The table holds calculated band gaps. It covers 8 crystals that contain calcium. The method is WC, and the program is SIESTA 5.4.2. Geometries were taken from an r2SCAN relaxation done beforehand. Unlike the other columns, the mean atomic mass needs no calculation. It is fixed by the formula.

| crystal | structure | mean atomic mass (u) | band gap (eV) |
|---|---|---|---|
| Ca2LaPC | P4mm | 52 | 0.00 |
| CaLaPO | R-3m | 56 | 2.05 |
| CaZrO3 | Cmcm | 36 | 3.49 |
| CaTiO3 | Cmcm | 27 | 2.10 |
| CaPd2As2 | P4/mmm | 81 | 0.00 |
| CaTiO3 | I4/mcm | 27 | 2.29 |
| CaTi2PbO6 | I-42m | 44 | 1.88 |
| Ca3HfCrO7 | I4mm | 39 | 0.00 |

Where the mean atomic mass is higher, the band gap is usually smaller. CaLaPO and Ca3HfCrO7 are one exception to this. The mean atomic mass of CaLaPO is higher (56 u against 39 u). Its band gap is larger (2.05 eV against 0.00 eV).

Not every crystal listed here is known to be synthesizable. Some are hypothetical.